# Crystals that contain bromine: formation energy and band gap

I ran PBE+D4 calculations in VASP on 11 crystals that contain bromine to get their formation energy and band gap. The table gives the results.

| crystal | structure | formation energy (eV/atom) | band gap (eV) |
|---|---|---|---|
| Ca2BrCl3 | P3m1 | -2.514 | 5.0 |
| Mg2BrCl3 | P3m1 | -1.965 | 4.6 |
| NaBr | rock salt | -1.749 | 4.2 |
| Zn2BrCl3 | P3m1 | -1.156 | 3.2 |
| CaCdBr4 | P2/m | -1.699 | 3.0 |
| Cd2BrCl3 | P3m1 | -1.167 | 2.9 |
| Li6Br3N | Fm-3m | -1.184 | 2.3 |
| Ag3Br2Cl | P-3m1 | -0.470 | 0.7 |
| Cu6Br3N | Fm-3m | 0.224 | 0.3 |
| Ag6Br3N | Fm-3m | 0.191 | 0.0 |
| Cu2SbBr | P3m1 | 0.015 | 0.0 |

There is a tendency for the band gap to be smaller in crystals whose formation energy is higher, but it does not hold for every pair. Zn2BrCl3 does not fit this: its formation energy is higher than that of Li6Br3N (-1.156 eV/atom against -1.184 eV/atom), yet its band gap is larger (3.2 eV against 2.3 eV). Mean formation energy: -0.256 eV/atom over the 3 crystals that contain nitrogen, -1.338 eV/atom over the rest. Of all entries, Cu6Br3N comes out with the highest formation energy (0.224 eV/atom), while Ca2BrCl3 has the lowest (-2.514 eV/atom).